Values of band gaps for crystals of space group Cmc2_1

We calculated the band gaps of 12 crystals of space group Cmc2_1 with LDA, using GPAW, and collected the results in this table. For the structures, we relied on a prior relaxation with r2SCAN. The mean atomic mass column comes straight from the chemical formula, not from the calculations.

| crystal | band gap (eV) | mean atomic mass (u) |
|---|---|---|
| Al4CO4 | 3.86 | 20.44 |
| AlGa2N3 | 2.81 | 34.74 |
| Ga4CO4 | 2.76 | 39.43 |
| Li2GeS3 | 2.37 | 30.45 |
| RbKS3 | 1.17 | 44.15 |
| Ba2YInSe5 | 1.03 | 97.03 |
| Ag2GeS3 | 0.33 | 64.09 |
| LaTaTe4 | 0.00 | 138.38 |
| CdHg2SeS2 | 0.00 | 109.45 |
| MoP2 | 0.00 | 52.63 |
| MoSbP | 0.00 | 82.89 |
| Zr2NiPtSi4 | 0.00 | 68.57 |

The band gap and the mean atomic mass mostly move in opposite directions, so a larger band gap usually means a lower mean atomic mass. Compare Ba2YInSe5 with MoP2. Although the band gap of Ba2YInSe5 is larger (1.03 eV against 0.00 eV), its mean atomic mass is higher, at 97.03 u against 52.63 u.